# Calculated density, elastic constant C44 and elastic constant C11 for crystals of space group R3c

Using UPET 0.3.1 with PET-MAD-S 1.6, we computed the density, elastic constant C44 and elastic constant C11 of 10 crystals of space group R3c. The results are listed in the table.

```
crystal  density (g/cm³)  C44 (GPa)  C11 (GPa)
AlInS3             4.049         35      159.3
SrHgCl3            4.154          7       30.9
GaInS3             4.621          6      123.0
Cu3AsS3            4.767         19       85.0
CaHgBr3            4.823         10       34.5
SrHgBr3            4.896         10       31.2
CaHgI3             5.107          7       25.2
SrHgF3             6.042         14       80.9
HfZnO3             8.391         82      315.9
HgPbF3             8.868         10       76.2
```

Sorting the crystals by density did not bring them into any recognisable order of elastic constant C44.